Computed ionisation energy and electron affinity for films that contain antimony

The following table contains the ionisation energy and electron affinity of 6 films that contain antimony. These values were obtained by calculation with optB88-vdW, run in SIESTA. Relaxation of the crystal structures had been carried out beforehand with r2SCAN.

\begin{tabular}{lrrrr}
\hline
crystal & crystal structure & film & ionisation energy (eV) & electron affinity (eV) \\
\hline
Ge2Sb2Te5(010) & Cm & 6.0 Å & 4.6 & 3.9 \\
LaZnSbO(100) & P4/nmm & 4.2 Å & 3.6 & 2.9 \\
ZnSnSb2(110) & I-42d & 8.9 Å & 4.6 & 4.5 \\
GaIn3Sb2As2(010) & Cm & 6.6 Å & 4.8 & 4.4 \\
AlGa2Sb3(100) & Imm2 & 6.5 Å & 4.7 & 4.6 \\
InSb(110) & zinc blende & 6.9 Å & 4.6 & 4.3 \\
\hline
\end{tabular}

A larger electron affinity was usually found in the crystals whose ionisation energy was higher. This tendency did not hold for GaIn3Sb2As2(010) and ZnSnSb2(110). Although GaIn3Sb2As2(010) had the higher ionisation energy (4.8 eV against 4.6 eV), its electron affinity of 4.4 eV was smaller than the 4.5 eV of ZnSnSb2(110). Of the crystals in the table, AlGa2Sb3(100) had the largest electron affinity, at 4.6 eV, and LaZnSbO(100) the smallest, at 2.9 eV.